Below you'll find transverse speed of sound, shear modulus and volume per atom for 9 crystals of space group Im-3m. These are calculated values. I used UPET with PET-OMat-S. The mean atomic mass is not a result of the runs. It comes from the formula.

| crystal | transverse speed of sound (km/s) | shear modulus (GPa) | mean atomic mass (u) | volume per atom (Å³) |
|---|---|---|---|---|
| AlGa3Co4 | 2.865 | 67.72 | 58.99 | 11.869 |
| Al3Ni4Sn | 2.886 | 57.84 | 54.30 | 12.989 |
| HfV3Co4 | 2.783 | 69.35 | 70.88 | 13.140 |
| Ti4Ni7Ge6 | 2.782 | 58.10 | 61.06 | 13.509 |
| Hf4Ni7Ge6 | 2.275 | 54.46 | 91.80 | 14.482 |
| Zr4Ni7Ge6 | 2.743 | 60.54 | 71.27 | 14.704 |
| Ta3Mo5 | 2.455 | 77.14 | 127.82 | 16.586 |
| SeS3 | 2.249 | 19.68 | 43.79 | 18.680 |
| Mg7Pd3 | 2.122 | 18.01 | 48.94 | 20.317 |

Al3Ni4Sn has the highest transverse speed of sound, at 2.886 km/s. Mg7Pd3 has the lowest, at 2.122 km/s. Volume per atom and transverse speed of sound tend to go opposite ways. Where the volume per atom is larger, the transverse speed of sound is usually lower. AlGa3Co4 and Al3Ni4Sn are a counterexample. With 12.989 Å³ against 11.869 Å³, Al3Ni4Sn has the larger volume per atom. But its transverse speed of sound is higher: 2.886 km/s, against 2.865 km/s for AlGa3Co4. Look at Ti4Ni7Ge6 2.782 km/s, Zr4Ni7Ge6 2.743 km/s, Hf4Ni7Ge6 2.275 km/s. One element goes down its group, and the transverse speed of sound goes down every time. A similar volume per atom doesn't mean a similar transverse speed of sound. Hf4Ni7Ge6 has 14.482 Å³ and Zr4Ni7Ge6 has 14.704 Å³, yet their transverse speeds of sound are 2.275 km/s and 2.743 km/s.